For 17 point defects in crystals that contain cadmium, the distance to the site's neighbours and change in volume per atom were calculated with PBEsol using VASP, and the results are collected in the following table.

```
crystal,crystal structure,defect,mean distance to neighbours (Å),change in volume (%)
Mg2ZnCdTe4,P3m1,"Li-doped, cell of 32 atoms",2.7389,0.22
Cd2HgTe3,P3m1,"Se-doped, cell of 24 atoms",2.6825,-1.49
PrCdHg2,Heusler,25% Al,3.0746,-2.18
RbCd4As3,R-3m,"Cs-doped, cell of 32 atoms",3.7534,0.94
CdHgTeS,P3m1,"Cl-doped, cell of 32 atoms",2.9015,1.94
CdHg4S5,Imm2,10% As,2.5565,0.78
Cd2TeSe,R3m,"Br-doped, cell of 28 atoms",2.9230,2.23
CdCu2SnSe4,I-42m,"In-doped, cell of 32 atoms",2.5967,-0.19
CdHg2Te2Se,P3m1,"Cl-doped, cell of 24 atoms",2.9565,1.88
Ga2CdS4,spinel,25% Sb,2.5907,2.37
MgCdTe2,R3m,"Ga-doped, +0.75% biaxial strain in the (0001) plane, cell of 28 atoms",2.7768,0.25
CdSnP2,I-42d,"Sb-doped, cell of 32 atoms",2.5887,0.83
CdPbTe2,R-3m,"Br-doped, cell of 28 atoms",3.2178,0.55
CdTe,R3m,"6.25% Cl, +1% biaxial strain in the (111) plane",2.8529,-0.10
ZnCdO2,Cm,16.7% Ga,1.8807,-2.68
Mg2CdO3,C2/m,16.7% P,2.6781,28.53
CdSnO3,R32,16.7% N,2.1718,1.11
```

Sorting the crystals by change in volume per atom reveals no consistent pattern in their distance to the site's neighbours. In this set, Mg2CdO3 with 16.7% P stands at the top in change in volume per atom, with 28.53 %, and ZnCdO2 with 16.7% Ga at the bottom, with -2.68 %.